Distance to the site's neighbours and substitution energy of point defects in crystals that contain phosphorus

The table below lists the distance to the site's neighbours and substitution energy of 6 point defects in crystals that contain phosphorus, all calculated with PBE in the unnamed plane-wave code.

```json
[
  {"crystal": "ScPO4", "crystal structure": "I-4", "defect": "Pb-doped, cell of 24 atoms", "mean distance to neighbours (Å)": 2.2662, "substitution energy (eV)": 7.560},
  {"crystal": "GaAlP2", "crystal structure": "P-4m2", "defect": "Ge-doped, cell of 32 atoms", "mean distance to neighbours (Å)": 2.4215, "substitution energy (eV)": 2.120},
  {"crystal": "Al4GaP5", "crystal structure": "Imm2", "defect": "Ge-doped, cell of 30 atoms", "mean distance to neighbours (Å)": 2.4336, "substitution energy (eV)": 2.064},
  {"crystal": "GaInAsP", "crystal structure": "Cm", "defect": "Si-doped, cell of 32 atoms", "mean distance to neighbours (Å)": 2.4825, "substitution energy (eV)": 1.298},
  {"crystal": "TaWMoP3", "crystal structure": "P3m1", "defect": "S-doped, cell of 24 atoms", "mean distance to neighbours (Å)": 2.5041, "substitution energy (eV)": 0.628},
  {"crystal": "NbCrP", "crystal structure": "Pnma", "defect": "Mn-doped, cell of 24 atoms", "mean distance to neighbours (Å)": 2.6702, "substitution energy (eV)": -0.403}
]
```

Mn-doped NbCrP tops the list for distance to the site's neighbours with 2.6702 Å, while Pb-doped ScPO4 comes last with 2.2662 Å. Here distance to the site's neighbours and substitution energy rank the crystals in exactly opposite ways. In these figures, the defects carry no charge, and atoms are exchanged with the pure elements.